### Computed Fermi velocity, maximum zone-centre phonon frequency without LO shift, mean nearest-neighbour distance and density for a set of crystals that contain indium

The entries of the following table give the Fermi velocity, maximum zone-centre phonon frequency without LO shift, mean nearest-neighbour distance and density of 10 crystals that contain indium, as computed with r2SCAN in VASP 6.6.1.

\begin{tabular}{lrrrrr}
\hline
crystal & structure & mean Fermi velocity (×10⁵ m/s) & max. phonon at Γ, no LO shift (cm⁻¹) & mean nearest-neighbour distance (Å) & density (g/cm³) \\
\hline
GdIn & CsCl type & 5.2 & 118 & 3.282 & 8.30 \\
In2Pd & antifluorite & 12.2 & 151 & 2.773 & 8.50 \\
InAg & CsCl type & 12.5 & 98 & 2.995 & 8.94 \\
InAg3 & P-3m1 & 11.4 & 159 & 2.902 & 9.62 \\
In2Ni & antifluorite & 10.1 & 179 & 2.671 & 8.16 \\
In2Ag & antifluorite & 13.0 & 129 & 2.866 & 7.73 \\
InBSbP & Pmm2 & 6.9 & 755 & 2.211 & 5.38 \\
MgIn3 & Cu3Au type & 13.6 & 162 & 3.246 & 6.33 \\
Al2In & CdI2 type & 13.6 & 269 & 2.883 & 4.80 \\
InAgAu2 & F-43m & 13.8 & 128 & 2.882 & 13.89 \\
\hline
\end{tabular}

At 755 cm⁻¹, the maximum zone-centre phonon frequency without LO shift of InBSbP is highest among these crystals, and at 98 cm⁻¹, that of InAg is lowest. On the whole, the density runs against the maximum zone-centre phonon frequency without LO shift, with crystals of higher maximum zone-centre phonon frequency without LO shift mostly showing a lower density. Comparing InAg3 with GdIn shows a departure from the tendency: InAg3 has the higher maximum zone-centre phonon frequency without LO shift (159 cm⁻¹ versus 118 cm⁻¹) but the higher density (9.62 g/cm³ versus 8.30 g/cm³). The same kind of departure appears for InAgAu2 and InAg. The maximum zone-centre phonon frequency without LO shift is higher for InAgAu2 than for InAg (128 cm⁻¹ and 98 cm⁻¹), and yet the density of InAgAu2 is higher (13.89 g/cm³, compared with 8.94 g/cm³). Although the maximum zone-centre phonon frequency without LO shift of In2Ag (129 cm⁻¹) is close to that of InAgAu2 (128 cm⁻¹), the density is 7.73 g/cm³ for the one and 13.89 g/cm³ for the other.